### Films that contain nitrogen: surface energy and mean nearest-neighbour distance

The surface energy and mean nearest-neighbour distance given here for 10 films that contain nitrogen were obtained by calculation, using PET-MAD-S 1.6 as implemented in UPET 0.3.1.

```
crystal        crystal structure    film  surface energy (J/m²)  mean nearest-neighbour distance (Å)
NbN(10-10)             NiAs type  10.2 Å                    2.3                               2.1676
Zr2Ti3N5(001)               C2/m   4.9 Å                    2.2                               2.0476
NbAlN2(11-20)               R-3m   5.8 Å                    2.7                               1.9680
LaVN2F2(110)                Imma   8.0 Å                    0.7                               1.8755
Cs2NF(100)                  Imm2   7.4 Å                   −0.1                               2.6332
Ta2V3CN4(110)             I4/mmm   8.4 Å                    1.0                               2.0268
HfTiCN(11-20)                R3m   9.4 Å                    3.5                               2.0868
Nb2N3(10-10)               P-3m1  10.4 Å                    2.5                               1.8189
Ti4VCN4(001)                Immm  14.9 Å                    3.0                               2.0619
Ga2AsN(11-20)                R3m   7.2 Å                    0.3                               2.0396
```

There is no clear connection between the mean nearest-neighbour distance and the surface energy among these crystals. For the 3 crystals in the table that contain titanium, the surface energy averages 2.9 J/m², while the remaining crystals average 1.3 J/m².